Calculated minimum direct gap, shear modulus and Debye temperature of crystals of two elements

This table gives minimum direct gap, shear modulus and Debye temperature for 10 crystals of two elements. Calculations done in SIESTA 5.4.2 at the vdW-DF-cx level.

| crystal | minimum direct gap (eV) | shear modulus (GPa) | elastic Debye temperature (K) |
|---|---|---|---|
| BN (wurtzite) | 8.327 | 383.2 | 1895.1 |
| ZrO2 (P4_2/nmc) | 4.011 | 83.8 | 553.1 |
| TiO2 (I4_1/amd) | 2.431 | 57.5 | 573.5 |
| Mg2Si (antifluorite) | 1.951 | 46.3 | 572.6 |
| Si3Sn (P-4m2) | 0.487 | 44.2 | 406.0 |
| ZnO (P4_2/mnm) | 0.962 | 38.2 | 385.3 |
| GeTe (R3m) | 0.689 | 37.9 | 273.4 |
| ZnS (P6_3mc) | 2.378 | 24.4 | 301.5 |
| GeS2 (I-42d) | 2.221 | 17.6 | 267.2 |
| CdS (P6_3mc) | 1.230 | 15.6 | 207.3 |

Most crystals here follow one pattern. The higher the shear modulus, the higher the Debye temperature. A few break it. Not all pairs follow. For ZrO2, shear modulus is 83.8 GPa and Debye temperature is 553.1 K. For TiO2, shear modulus is 57.5 GPa and Debye temperature is 573.5 K. So the higher shear modulus comes with the lower Debye temperature here. Shear modulus runs from 15.6 GPa for CdS up to 383.2 GPa for BN.